### Crystals that contain tin: calculated transverse speed of sound, elastic constant C11, bulk modulus and density

The following table gives the transverse speed of sound, elastic constant C11, bulk modulus and density for 18 crystals that contain tin. These values come from PET-OMat-S calculations carried out in UPET 0.3.1.

```
crystal             structure  transverse speed of sound (km/s)  C11 (GPa)  bulk modulus (GPa)  density (g/cm³)
CuAuSn2                 P-31m                               1.9     110.37                  69            9.502
CdCuAgSnSe4               I-4                               1.7      61.52                  49            5.515
ZnRu2Sn                P4/mmm                               2.7     250.40                 173           10.460
SrSnO3       cubic perovskite                               3.8     273.92                 142            6.073
Si5SnC6                  P31m                               6.3     425.17                 192            4.045
Si14SnPb                P-42m                               3.8     122.66                  76            3.352
Si3GeSnC3                P3m1                               3.8     219.67                 130            4.542
CuAuSn2                  P3m1                               1.6      93.77                  72            9.570
Ti3Nb3SnSb                 R3                               2.2     176.36                 130            7.482
CaHgSn2                P4/mmm                               1.4      60.54                  41            7.512
LaFe3Sn2               P6/mmm                               2.5     150.18                  76            7.835
HfSn5N8                   I-4                               2.4     120.37                 100            6.728
CoSnF6                  Fm-3m                               3.0     177.74                  77            3.664
In2CdSnAs4              I-42m                               2.1      65.34                  46            5.326
SiGe4Sn3                P-43m                               2.5      78.64                  50            5.037
AgPdSn                 I4/mmm                               1.7     119.82                  91            9.562
SiSn2                    P3m1                               2.4      82.04                  44            4.769
InSn3                  I4/mmm                               0.9      53.74                  41            7.041
```

The transverse speed of sound is highest for Si5SnC6 (6.3 km/s) and lowest for InSn3 (0.9 km/s). Where the transverse speed of sound is higher, the elastic constant C11 is usually higher too.

Compared with AgPdSn, SiGe4Sn3 has a higher transverse speed of sound (2.5 km/s against 1.7 km/s) but a lower elastic constant C11 (78.64 GPa against 119.82 GPa), contrary to the trend. Separating the 5 crystals that contain silicon from the rest gives a mean transverse speed of sound of 3.8 km/s for this group and 2.1 km/s for the remainder.

Calculations of this kind do not show whether all of these crystals can be made, and some exist only on paper.